**Crystals with the fcc structure: density and lattice parameter a**

The table below holds calculated values of density and lattice parameter a for 8 crystals with the fcc structure. All of them come from BLYP runs in VASP.

| crystal | density (g/cm³) | a (Å) |
|---|---|---|
| Ta | 15.4 | 4.272 |
| Ru | 11.5 | 3.875 |
| Pb | 9.9 | 5.173 |
| K | 0.9 | 6.731 |
| Li | 0.6 | 4.306 |
| W | 17.8 | 4.091 |
| Re | 19.7 | 3.972 |
| Ba | 3.4 | 6.467 |

Ru shows the smallest lattice parameter a, 3.875 Å, and K the largest, 6.731 Å. A larger lattice parameter a tends to go with a lower density. W breaks the pattern relative to Ru. Its lattice parameter a is larger (4.091 Å against 3.875 Å), and still its density is higher (17.8 g/cm³ against 11.5 g/cm³). Nearly equal lattice parameters a, 4.272 Å for Ta and 4.306 Å for Li, come with densities that differ clearly, 15.4 g/cm³ and 0.6 g/cm³. BLYP usually gives volumes slightly larger than measured, and so densities slightly too low.